### Results for films that contain aluminium: maximum atomic spin moment and density of states near the Fermi level

For 12 films that contain aluminium I calculated the maximum atomic spin moment and density of states near the Fermi level with r2SCAN, using VASP. The results are in the table. I used structures that had been relaxed beforehand with PBEsol.

```
crystal,crystal structure,film,max. spin moment of an atom (μB),DOS within 0.2 eV of the Fermi level (states/eV per atom)
Ta5Al6Co9(0001),–,"10 Å, Al at the surface",0.77,0.4
Al3Co(11-20),R-3m,8.4 Å,1.51,0.4
MnAlGe(100),P4/nmm,5.8 Å,3.27,0.5
AlFe2B2(100),Cmmm,8.7 Å,1.93,0.5
TiAl6Ni(010),C2/m,3.9 Å,1.20,0.5
VAl3(100),I4/mmm,5.6 Å,1.68,0.5
NbCrAlC(11-20),P-6m2,6.0 Å,2.77,0.5
Al2Co(11-20),CdI2 type,6.9 Å,1.52,0.6
AlCoNiRu(110),F-43m,8.1 Å,1.88,0.6
MnAlPt(11-20),P6_3/mmc,4.3 Å,4.02,0.7
Al2Ni9Ge(0001),P-3m1,12.2 Å,0.37,0.7
AlNi3(311),Cu3Au type,5.3 Å,0.59,0.8
```

Of all the crystals in the table, MnAlPt(11-20) came out with the largest maximum atomic spin moment, 4.02 μB, while Al2Ni9Ge(0001) came out with the smallest maximum atomic spin moment, 0.37 μB. In this table the density of states near the Fermi level and the maximum atomic spin moment showed no clear relation.